## Band gaps calculated for crystals of space group P6_3/mmc that contain silver

For 6 crystals of space group P6_3/mmc that contain silver, the band gaps were calculated with PBE using FLEUR, and the results are collected in the table. No calculation was needed for the mean atomic mass, which followed from the formula.

```
crystal  mean atomic mass (u)  band gap (eV)
BeAgAs                     64          0.000
GaAgO2                     52          0.581
LiAgF2                     38          1.665
AlAgO2                     42          1.425
InAgO2                     64          0.233
InAg2                     110          0.000
```

Across the table, the band gap was generally smaller for crystals whose mean atomic mass was higher. Along the series AlAgO2 1.425 eV, GaAgO2 0.581 eV, InAgO2 0.233 eV, in which one element moved down its group while the rest stayed the same, every step lowered the band gap.